Calculated densities of states near the Fermi level for crystals that contain indium

The following table covers 18 crystals that contain indium. It shows their calculated densities of states near the Fermi level, obtained with r2SCAN in GPAW. These results rest on structures relaxed with PBEsol, which is another method than the one used here. Keep in mind that the mean atomic mass is fixed by the formula. It is not an outcome of the calculations.

| crystal | structure | mean atomic mass (u) | DOS within 0.2 eV of the Fermi level (states/eV per atom) |
|---|---|---|---|
| GaInSbAs | P3m1 | 95.31 | 0.08 |
| Ga2InAs2N | P3m1 | 69.69 | 0.11 |
| InAuTe2 | P3m1 | 141.75 | 0.20 |
| InCu2Ag | F-43m | 87.45 | 0.25 |
| InCuAg2 | P3m1 | 98.53 | 0.26 |
| Li2MgIn | Heusler | 38.25 | 0.28 |
| InPd | CsCl type | 110.62 | 0.31 |
| RbInPbP2 | P-4m2 | 93.89 | 0.31 |
| LiIn2Ir | Heusler | 107.20 | 0.34 |
| InNi2Ge | Heusler | 76.21 | 0.36 |
| MgIn | R-3m | 69.56 | 0.36 |
| ZnIn2 | I4/mcm | 98.34 | 0.37 |
| InCu | CsCl type | 89.18 | 0.37 |
| InP | rock salt | 72.90 | 0.48 |
| InBi | R-3m | 161.90 | 0.53 |
| MgInNi2 | Heusler | 64.13 | 0.58 |
| InRh | CsCl type | 108.86 | 0.59 |
| InFe2Rh3 | P-3m1 | 89.21 | 0.74 |

InFe2Rh3 has the highest density of states near the Fermi level in the table, 0.74 states/eV per atom. At the other end, GaInSbAs has the lowest density of states near the Fermi level, 0.08 states/eV per atom. The density of states near the Fermi level does not follow the mean atomic mass in any obvious way. Neither one rises or falls with the other across the table. Although InCu and InFe2Rh3 agree closely in mean atomic mass (89.18 u against 89.21 u), they differ clearly in density of states near the Fermi level. The values are 0.37 states/eV per atom and 0.74 states/eV per atom.